Crystals that contain copper: calculated maximum zone-centre phonon frequency without LO shift, formation energy, mean nearest-neighbour distance and density

Calculations with AM05 in VASP supplied the maximum zone-centre phonon frequency without LO shift, formation energy, mean nearest-neighbour distance and density shown here for 10 crystals that contain copper.

| crystal | structure | max. phonon at Γ, no LO shift (cm⁻¹) | formation energy (eV/atom) | mean nearest-neighbour distance (Å) | density (g/cm³) |
|---|---|---|---|---|---|
| CuRh3 | Pmmm | 248 | 0.061 | 2.6131 | 11.93 |
| CuPd3 | Pmmm | 231 | −0.040 | 2.6488 | 11.52 |
| CuAg | Pmmn | 208 | 0.119 | 2.6418 | 10.03 |
| TiAlCuPt | F-43m | 291 | −0.715 | 2.6342 | 9.84 |
| CdCu | CsCl type | 171 | 0.049 | 2.7179 | 9.45 |
| TiAlCuRh | F-43m | 304 | −0.613 | 2.6067 | 7.35 |
| MgCuSb | half-Heusler | 218 | −0.266 | 2.6709 | 5.93 |
| Ga3CuP2Te2 | P-4m2 | 339 | −0.291 | 2.4384 | 5.24 |
| Ga3CuP2Se2 | P-4m2 | 362 | −0.429 | 2.3659 | 4.90 |
| Ga3CuP2S2 | P-4m2 | 382 | −0.469 | 2.3147 | 4.29 |

Across the table, mean nearest-neighbour distance mostly falls as maximum zone-centre phonon frequency without LO shift increases, so a higher maximum zone-centre phonon frequency without LO shift tends to mean a smaller mean nearest-neighbour distance. For CuPd3 (maximum zone-centre phonon frequency without LO shift 231 cm⁻¹, mean nearest-neighbour distance 2.6488 Å) and CuAg (maximum zone-centre phonon frequency without LO shift 208 cm⁻¹, mean nearest-neighbour distance 2.6418 Å), the tendency fails: the higher maximum zone-centre phonon frequency without LO shift belongs to CuPd3, yet its mean nearest-neighbour distance is larger. Values of maximum zone-centre phonon frequency without LO shift range from 171 cm⁻¹ for CdCu up to 382 cm⁻¹ for Ga3CuP2S2.